# Calculated mean nearest-neighbour distance, band gap and Debye temperature for crystals of space group I-42m

The table gives calculated mean nearest-neighbour distance, band gap and Debye temperature for 16 crystals of space group I-42m. The calculations were done in the unnamed code at the PBEsol level.

\begin{tabular}{lrrr}
\hline
crystal & mean nearest-neighbour distance (Å) & band gap (eV) & elastic Debye temperature (K) \\
\hline
CdAg2SiTe4 & 2.6264 & 0.2 & 171.36 \\
NaMg2AlTe4 & 2.7110 & 2.2 & 158.62 \\
Cu2HgGeTe4 & 2.5867 & 0.0 & 194.68 \\
CdAg2GeTe4 & 2.6798 & 0.0 & 162.54 \\
Be2AlCuS4 & 2.1542 & 2.2 & 525.29 \\
Ba6AlGaO10 & 2.1918 & 0.0 & 318.63 \\
Mg2InCuS4 & 2.3565 & 1.1 & 300.07 \\
Li2HgPbTe4 & 2.7281 & 0.0 & 112.48 \\
CdAg2SiSe4 & 2.4196 & 0.3 & 191.16 \\
KMg2InS4 & 2.5288 & 2.3 & 236.85 \\
In4GeSb2Se & 2.6886 & 0.0 & 198.32 \\
Mg2ZnCdSe4 & 2.5013 & 1.6 & 226.58 \\
In2HgTe4 & 2.8152 & 0.4 & 152.86 \\
Zn2AlAgO4 & 1.8914 & 0.2 & 329.26 \\
CdAg2SnTe4 & 2.7522 & 0.0 & 155.86 \\
Li2HgSiTe4 & 2.6025 & 0.9 & 149.02 \\
\hline
\end{tabular}

The Debye temperature ranges from 112.48 K for Li2HgPbTe4 up to 525.29 K for Be2AlCuS4. Most of the time, the crystals whose Debye temperature is higher are the ones whose mean nearest-neighbour distance is smaller. NaMg2AlTe4 and Li2HgSiTe4 depart from this pattern. The Debye temperature is higher for NaMg2AlTe4 (158.62 K) than for Li2HgSiTe4 (149.02 K), yet the mean nearest-neighbour distance of NaMg2AlTe4, at 2.7110 Å, is larger than the 2.6025 Å found for Li2HgSiTe4. The 3 crystals that contain sulfur have a mean Debye temperature of 354.07 K, compared with 193.95 K for the others.